**Results for films that contain phosphorus: work function and density of states near the Fermi level**

We ran PBE calculations in SIESTA 5.4.2 for 14 films that contain phosphorus, and the table gives their work function and density of states near the Fermi level. The crystal structures had been relaxed with PBEsol before these calculations.

```
crystal            crystal structure                     film  work function (eV)  DOS within 0.2 eV of the Fermi level (states/eV per atom)
Co3B2P(010)                        –   11 Å, P at the surface                 5.1                                                        0.8
Zr4AuP(101)                   P4/mcc                    6.2 Å                 2.9                                                        1.1
LaNiBP(100)                   P4/nmm                    6.0 Å                 3.2                                                        0.6
ScMnNi2P2(010)                Pmc2_1                   13.7 Å                 2.7                                                        0.7
Al5Sb2P3(110)                      –  10 Å, Sb at the surface                 4.1                                                        0.1
Ta2BP(11-20)                    R-3m                   10.0 Å                 4.2                                                        0.4
RuP(100)                        Pnma                    8.2 Å                 4.8                                                        0.8
Ni2AsP(11-20)                  P-6m2                    3.5 Å                 4.8                                                        0.5
Ta2AsP(010)                     Imm2                   10.2 Å                 4.4                                                        0.5
GeP3(10-11)                     R-3m                   10.3 Å                 4.4                                                        0.3
ZrRuP(001)                      Pnma                    3.6 Å                 2.9                                                        0.7
Ta3Nb3P2C4(10-10)                  –    8 Å, P at the surface                 4.8                                                        0.7
VP(10-10)                          –    8 Å, P at the surface                 4.6                                                        0.9
NiBiP(100)                    Pca2_1                    9.0 Å                 4.0                                                        0.4
```

In this table, the work function and the density of states near the Fermi level are not related in any clear way. Zr4AuP(101) tops the table in density of states near the Fermi level with 1.1 states/eV per atom, while Al5Sb2P3(110) comes last with 0.1 states/eV per atom.